We calculate bulk modulus and lattice parameter a for 10 crystals with the rock-salt structure with WC, running SIESTA 5.4.2, and list the results below.

| crystal | bulk modulus (GPa) | a (Å) |
|---|---|---|
| NaH | 23.9 | 4.81 |
| SiC | 244.4 | 4.06 |
| HfN | 286.5 | 4.50 |
| CsH | 10.5 | 6.27 |
| RbH | 10.5 | 5.95 |
| ZrAs | 132.9 | 5.42 |
| LiH | 38.1 | 4.00 |
| ZrN | 266.2 | 4.57 |
| KH | 14.7 | 5.62 |
| NbN | 326.4 | 4.40 |

SiC and LiH have nearly the same lattice parameter a (4.06 Å and 4.00 Å), but their bulk modulus differs clearly: 244.4 GPa against 38.1 GPa. The table shows the bulk modulus mostly running against the lattice parameter a: larger lattice parameter a, lower bulk modulus. Compare HfN with LiH: the lattice parameter a of HfN is larger (4.50 Å against 4.00 Å), and still its bulk modulus is higher, at 286.5 GPa against 38.1 GPa. Among these crystals, 5 contain hydrogen. Their bulk modulus averages 19.5 GPa, while the rest average 251.3 GPa.